## Density and minimum direct gap of crystals of three elements

Data: density and minimum direct gap of 14 crystals of three elements, each value calculated in the unnamed code with PBEsol.

| crystal | density (g/cm³) | minimum direct gap (eV) |
|---|---|---|
| TaAgO3 (R3c) | 9.36 | 1.87 |
| BaPbO3 (Imma) | 8.32 | 0.29 |
| LaGaO3 (R-3c) | 7.29 | 3.84 |
| LaMoN3 (R3c) | 7.24 | 1.26 |
| Ag3SI (Pm-3m) | 6.94 | 0.88 |
| CrAgO2 (R-3m) | 6.80 | 0.76 |
| TlPO4 (Cmcm) | 6.29 | 1.16 |
| LaNbO4 (C2/c) | 6.03 | 3.81 |
| CuCrO2 (R-3m) | 5.71 | 1.16 |
| MgSnO3 (R-3) | 5.59 | 2.94 |
| LiMnO2 (C2/m) | 4.26 | 0.35 |
| Mg2NbN3 (C2/c) | 4.17 | 1.98 |
| RbGeBr3 (P2_1/m) | 3.86 | 3.01 |
| CaSnS3 (R-3) | 3.60 | 1.78 |

The density does not follow the minimum direct gap in any evident way in this table.